**Calculated maximum atomic spin moment, density of states near the Fermi level and degree of spin polarisation near the Fermi level of crystals that contain nickel**

We report the maximum atomic spin moment, density of states near the Fermi level and degree of spin polarisation near the Fermi level of 6 crystals that contain nickel. Every value results from a calculation with MGGAC in VASP 6.6.1. We relax all crystal structures with r2SCAN before these calculations.

```
crystal      structure  max. spin moment of an atom (μB)  DOS within 0.2 eV of the Fermi level (states/eV per atom)  degree of spin polarisation (%)
Co6NiPd           Pmm2                             1.959                                                      0.724                            63.80
Co6NiPt           Pmm2                             1.964                                                      0.720                            62.31
Co6NiRh           Pmm2                             1.952                                                      0.781                            59.12
V2CoNi2Si4        P3m1                             0.863                                                      0.422                            39.78
Ni3Pt       Cu3Au type                             0.881                                                      1.145                            72.95
Co6NiRu           Pmm2                             1.964                                                      0.824                            53.42
```

No systematic connection between density of states near the Fermi level and maximum atomic spin moment appears in these data.